Table of formation energy, elastic constant C33, electronic permittivity and band gap for crystals that contain arsenic

The data cover 8 crystals that contain arsenic. Their formation energy, elastic constant C33, electronic permittivity and band gap were computed in VASP 6.6.1 at the PBE+D3(BJ) level.

```
crystal,formation energy (eV/atom),C33 (GPa),electronic relative permittivity,band gap (eV)
LiAsNF (R3m),-1.16,35.9,5.299,1.459
ZrAsBr (P3m1),-1.00,42.6,11.934,1.331
HfAsI (P3m1),-0.82,47.8,12.256,1.196
SbAsI3Cl3 (P3),-0.70,12.3,5.371,2.407
AsI3 (R-3),-0.52,21.8,8.650,1.977
AsI3 (P-31m),-0.52,19.4,8.509,1.858
AlAs (wurtzite),-0.41,150.9,9.329,1.712
Be2AsI (P3m1),-0.14,42.2,6.650,1.242
```

The largest value of the elastic constant C33 is 150.9 GPa, for AlAs. The smallest is 12.3 GPa, for SbAsI3Cl3. Crystals with a higher elastic constant C33 mostly have a smaller band gap. This is a tendency, and exceptions occur. AlAs and Be2AsI go against this tendency. AlAs has the higher elastic constant C33 of the two (150.9 GPa against 42.2 GPa). Yet its band gap is larger (1.712 eV against 1.242 eV). The 5 crystals that contain iodine have a mean elastic constant C33 of 28.7 GPa. The other crystals have a mean of 76.5 GPa.